## Calculated electron affinity, surface energy and band gap for films with (110) faces

Here are 12 films with (110) faces. For each one the table gives the electron affinity, surface energy and band gap. These are calculated values, from PBEsol runs in the unnamed code.

```
crystal        crystal structure    film  electron affinity (eV)  surface energy (J/m²)  band gap (eV)
HgTe(110)            zinc blende  14.0 Å                    4.54                   0.18            0.3
Cd2SeS(110)               P4/mmm   5.5 Å                    4.63                   0.27            0.7
ZnBeTe2(110)               I-42d   4.1 Å                    3.00                   0.34            2.6
NbBiO4(110)               Cmc2_1   3.8 Å                    3.89                   0.40            3.0
InCuSe2(110)               I-42d   8.2 Å                    4.38                   0.41            0.7
HfCu2Se3(110)               C2/m   3.7 Å                    4.41                   0.46            1.0
K2NaAlF6(110)              Fm-3m   5.7 Å                    1.85                   0.49            5.5
Ca3CdO4(110)              P4/mmm  11.9 Å                    2.30                   0.70            1.9
Ga3AsN2(110)              Cmc2_1  10.3 Å                    4.25                   0.91            1.2
HfO2(110)                 Pca2_1   7.2 Å                    1.93                   1.58            3.9
MgSiO3(110)                 Cmcm   7.7 Å                    3.21                   1.75            2.8
MgO(110)               rock salt   4.5 Å                    3.16                   2.45            1.3
```

Crystals with a larger electron affinity tend to have a smaller band gap. The rule is not strict. NbBiO4(110) and Ca3CdO4(110) break the pattern. With 3.89 eV against 2.30 eV, NbBiO4(110) has the larger electron affinity. Its band gap of 3.0 eV is larger than the 1.9 eV of Ca3CdO4(110). 3 crystals in the table contain selenium. Their mean electron affinity is 4.47 eV. The rest average 3.13 eV. The electron affinity ranges from 1.85 eV for K2NaAlF6(110) to 4.63 eV for Cd2SeS(110).